# Computed minimum direct gap and ionisation energy for sheets that contain aluminium

With r2SCAN in VASP 6.6.1, the minimum direct gap and ionisation energy were calculated for 10 sheets that contain aluminium. The table collects the results.

```
crystal,minimum direct gap (eV),ionisation energy (eV)
AlBSb2,1.2,5.00
AlBAs2,1.9,5.30
AlBP2,2.1,5.44
AlBN2,3.9,5.53
Al3TeSeS,2.1,5.88
Al6Se5S,2.3,6.08
Al4Se3S,2.4,6.10
AlClO,7.2,8.23
AlCl3,6.4,8.29
ScAlCl6,4.4,8.42
```

Across the table, a larger minimum direct gap is mostly found in crystals whose ionisation energy is higher. For Al6Se5S and AlBN2 the tendency is reversed: ionisation energy 6.08 eV against 5.53 eV, minimum direct gap 2.3 eV against 3.9 eV, so Al6Se5S has the higher ionisation energy but the smaller minimum direct gap. The highest ionisation energy in the table belongs to ScAlCl6, at 8.42 eV, and the lowest to AlBSb2, at 5.00 eV.